**Formation energy and lattice parameter a of crystals of space group Pm-3m that contain carbon**

Calculated data: formation energy and lattice parameter a of 10 crystals of space group Pm-3m that contain carbon. Method: MACE-MPA-0. Program: MACE. The column for mean atomic mass is not computed. It is taken from the chemical formula.

| crystal | mean atomic mass (u) | formation energy (eV/atom) | a (Å) |
|---|---|---|---|
| Hf4C3N | 95.50 | -1.286 | 4.61 |
| Hf3TiC4 | 78.92 | -0.948 | 4.60 |
| Hf3WC4 | 95.92 | -0.722 | 4.57 |
| ZrTa3C4 | 85.26 | -0.727 | 4.52 |
| Ta3NbC4 | 85.47 | -0.614 | 4.48 |
| Nb3WC4 | 63.83 | -0.361 | 4.47 |
| Ta3WC4 | 96.84 | -0.429 | 4.44 |
| TiTa3C4 | 79.85 | -0.749 | 4.44 |
| V3WC4 | 48.09 | -0.310 | 4.22 |
| AlNi3C | 43.01 | -0.205 | 3.77 |

- There is a tendency here. Crystals with a larger lattice parameter a usually have a lower formation energy.
- Ta3NbC4 goes against this: its lattice parameter a is larger than that of TiTa3C4 (4.48 Å against 4.44 Å), yet its formation energy is higher (-0.614 eV/atom against -0.749 eV/atom).
- Hf4C3N has the largest lattice parameter a in the table, 4.61 Å. AlNi3C has the smallest lattice parameter a, 3.77 Å.